# Selected crystals that contain calcium: calculated mean nearest-neighbour distance and density

The table lists the mean nearest-neighbour distance and density of 7 crystals that contain calcium, calculated with MACE-MPA-0 in MACE 0.3.16. Unlike the other columns, the mean atomic mass requires no calculation beyond the formula.

```
crystal        structure  mean nearest-neighbour distance (Å)  mean atomic mass (u)  density (g/cm³)
SrCaSi              Pnma                               3.1012                  51.9            2.873
CaCl2           fluorite                               2.9226                  37.0            2.397
Ca4Sb2O           I4/mmm                               2.7106                  60.0            3.781
CaGa2Si2          I4/mmm                               2.6951                  47.1            3.879
CaCo2Ge2          I4/mmm                               2.4937                  60.6            6.160
BaSr2CaZr4O12       Imm2                               2.1723                  45.5            5.031
Ca2ZnCdO4             Cm                               2.1286                  40.2            4.239
```

Extremes of density: maximum 6.160 g/cm³ (CaCo2Ge2), minimum 2.397 g/cm³ (CaCl2). The table shows a broad inverse relation between density and mean nearest-neighbour distance: a higher density usually accompanies a smaller mean nearest-neighbour distance. Counter to this, CaCo2Ge2 combines a higher density than Ca2ZnCdO4 (6.160 g/cm³ against 4.239 g/cm³) with a larger mean nearest-neighbour distance (2.4937 Å against 2.1286 Å).